# Calculated density of states near the Fermi level, mean nearest-neighbour distance and density of crystals of the Cu3Au type that contain magnesium

Calculated with PBEsol in Quantum ESPRESSO, the density of states near the Fermi level, mean nearest-neighbour distance and density of 7 crystals of the Cu3Au type that contain magnesium are summarized in the following table. The column of mean atomic masses follows from the composition alone and required no calculation.

| crystal | DOS within 0.2 eV of the Fermi level (states/eV per atom) | mean nearest-neighbour distance (Å) | density (g/cm³) | mean atomic mass (u) |
|---|---|---|---|---|
| MgHg3 | 0.34 | 3.123 | 12.069 | 157 |
| MgAu3 | 0.32 | 2.880 | 15.122 | 154 |
| La3Mg | 1.28 | 3.557 | 5.752 | 110 |
| MgCd3 | 0.37 | 3.079 | 7.269 | 90 |
| MgAg3 | 0.28 | 2.885 | 8.505 | 87 |
| Mg3In | 0.40 | 3.147 | 3.537 | 47 |
| Mg3Pd | 0.32 | 2.938 | 4.153 | 45 |

Among the crystals listed, the largest mean nearest-neighbour distance is found for La3Mg, at 3.557 Å, while MgAu3 has the smallest, at 2.880 Å. A larger mean nearest-neighbour distance is, for most entries, accompanied by a higher density of states near the Fermi level. For MgHg3 and MgCd3, the trend does not hold: the mean nearest-neighbour distance is 3.123 Å for MgHg3 and 3.079 Å for MgCd3, whereas the density of states near the Fermi level is 0.34 states/eV per atom and 0.37 states/eV per atom, respectively, so the density of states near the Fermi level of MgHg3 is lower.